Calculated band gap, density and volume per atom are given for 9 crystals of space group Pmc2_1 that contain oxygen. The calculations used PBE and were run in SIESTA. The mean atomic mass is not a calculated quantity. It follows directly from the chemical formula.

```
crystal    mean atomic mass (u)  band gap (eV)  density (g/cm³)  volume per atom (Å³)
TiVO4                        27           0.00            2.788                  16.2
ZrSiO4                       31           4.37            2.894                  17.5
ZrTiO4                       34           2.70            2.964                  19.0
HfTiO4                       48           2.71            4.284                  18.8
TaNbO5                       51           2.60            4.827                  17.4
WSnO5                        55           1.58            5.467                  16.6
Mg2AgBiO4                    54           0.00            6.357                  14.0
Ca2AgBiO4                    58           0.00            6.369                  15.0
Cd2AgBiO4                    76           0.86            7.454                  16.9
```

For the 3 crystals in the table that contain bismuth, the band gap averages 0.29 eV. The remaining crystals average 2.33 eV. The band gap and the volume per atom broadly rise together: a larger band gap usually comes with a larger volume per atom. A counterexample is ZrSiO4 against ZrTiO4: its band gap is larger (4.37 eV against 2.70 eV), but its volume per atom of 17.5 Å³ is smaller than the 19.0 Å³ of ZrTiO4.